## Table of densities of states near the Fermi level for crystals of two elements

The table below gives the densities of states near the Fermi level of 15 crystals of two elements, calculated with PBE+D3(BJ) in VASP. The crystal structures had been relaxed beforehand with PBEsol. I should add that the mean atomic mass comes from the formula, not from the calculations.

| crystal | DOS within 0.2 eV of the Fermi level (states/eV per atom) | mean atomic mass (u) |
|---|---|---|
| Hg3Sb (Pmmm) | 0.43 | 180.9 |
| InAu4 (P-6m2) | 0.28 | 180.5 |
| La3Ge7 (Cmmm) | 0.50 | 92.5 |
| LaCu2 (P6/mmm) | 0.62 | 88.7 |
| LaSi (Pnma) | 0.88 | 83.5 |
| BaSi (Cmcm) | 0.32 | 82.7 |
| Ag2F (CdI2 type) | 0.12 | 78.2 |
| Cu3Sn (P6_3/mmc) | 0.25 | 77.3 |
| CuSe2 (Pnnm) | 0.49 | 73.8 |
| CsK3 (P4/mmm) | 0.90 | 62.6 |
| CaGe2 (P6_3mc) | 0.12 | 61.8 |
| La3Si7 (Cmmm) | 0.51 | 61.3 |
| CuO (P4_2/mmc) | 0.56 | 39.8 |
| LiZn (CsCl type) | 0.30 | 36.2 |
| Si5C3 (Cm) | 0.12 | 22.1 |

There is no evident connection between the density of states near the Fermi level and the mean atomic mass among these crystals. The mean density of states near the Fermi level is 0.63 states/eV per atom for the 4 crystals that contain lanthanum, against 0.35 states/eV per atom for the rest.